Minimum direct gaps in crystals that contain tin

Calculated with rev-vdW-DF2 in Quantum ESPRESSO: minimum direct gaps of 9 crystals that contain tin. The mean atomic mass is not a calculated result. It follows from the formula.

\begin{tabular}{lrrr}
\hline
crystal & structure & minimum direct gap (eV) & mean atomic mass (u) \\
\hline
MgSn5S6 & P4mm & 0.6 & 68 \\
GeSnO2 & Pnma & 2.4 & 56 \\
SrSnCO & P3m1 & 0.5 & 59 \\
SnTe & P6\_3/mmc & 0.4 & 123 \\
Sn6Se5S & Amm2 & 0.2 & 95 \\
SnPS3 & R-3 & 1.6 & 49 \\
ZnGeSn2O4 & Cm & 1.3 & 55 \\
ZnSnPb2O4 & I4mm & 1.2 & 83 \\
PbSnS2 & Pmc2\_1 & 1.0 & 98 \\
\hline
\end{tabular}

Mostly, the mean atomic mass is lower in crystals whose minimum direct gap is larger. ZnSnPb2O4 and SrSnCO go against this. ZnSnPb2O4 has the larger minimum direct gap (1.2 eV against 0.5 eV), yet its mean atomic mass is higher: 83 u against 59 u. GeSnO2 has the largest minimum direct gap in the table, 2.4 eV. Sn6Se5S has the smallest, 0.2 eV.